The table gives calculated values for 9 point defects in crystals that contain silicon. It shows the maximum gap near the Fermi level and maximum atomic spin moment. We used PBE+D3(BJ) in CP2K 2026.2 for all of them. The structures used here come from an earlier relaxation with PBE.

| crystal | crystal structure | defect | max. gap near the Fermi level (eV) | max. spin moment of an atom (μB) |
|---|---|---|---|---|
| Si4GeC5 | Cm | C vacancy (site 3 of 5), cell of 29 atoms | 1.18 | 0.36 |
| K2CdSiSe4 | I-4 | Bi-doped, cell of 32 atoms | 0.70 | 0.86 |
| Al2SiO5 | Pnnm | Sn-doped, cell of 32 atoms | 2.45 | 0.71 |
| SiO2 | I-42d | middle pair of N dopants, cell of 24 atoms | 5.01 | 0.91 |
| Si2N2O | Cmc2_1 | B-doped, cell of 30 atoms | 5.35 | 0.33 |
| Si2GeN4 | Pm | Si vacancy (site 4 of 4), cell of 27 atoms | 3.12 | 0.00 |
| Si3N4 | P6_3/m | N interstitial, cell of 29 atoms | 1.87 | 0.47 |
| SiC | wurtzite | C vacancy, cell of 35 atoms | 1.19 | 0.51 |
| ZnSiO3 | R32 | Sb-doped, cell of 40 atoms | 1.35 | 0.48 |

The maximum gap near the Fermi level is largest for B-doped Si2N2O, at 5.35 eV. It is smallest for Bi-doped K2CdSiSe4, at 0.70 eV. Looking at the maximum gap near the Fermi level and the maximum atomic spin moment together, we find no clear relation between them. 4 crystals in the table contain oxygen. Their mean maximum gap near the Fermi level is 3.54 eV. The other crystals have a mean maximum gap near the Fermi level of 1.61 eV.